On the formation energy and elastic constant C13 of crystals that contain aluminium

For 13 crystals that contain aluminium, the formation energy and elastic constant C13 were calculated with MACE-MPA-0 in MACE 0.3.16, and the results are collected in the following table.

```
crystal     structure  formation energy (eV/atom)  C13 (GPa)
LiAlTe2           R3m                      -0.645      17.00
AlGaIn2Sb4        R3m                      -0.124      25.20
LaAlBi2O6          R3                      -2.263      38.87
Al2GaSbP2        P3m1                      -0.350      44.22
Al6CoNi         P-6m2                      -0.356      52.28
AlAuSe2         P-3m1                      -0.270      67.59
AlGa4InN6        P3m1                      -0.550      67.63
YAl2InN4         P3m1                      -0.926      99.98
AlCoCu2        P4/mmm                      -0.011     130.86
TaAl           P4/mmm                      -0.216     138.95
MgHfAl2O6       P-3m1                      -3.094     155.66
NbAlW3N5         P3m1                      -0.508     178.54
TaAlPt2        P4/mmm                      -0.814     196.64
```

No clear relation between the elastic constant C13 and the formation energy can be discerned in this table.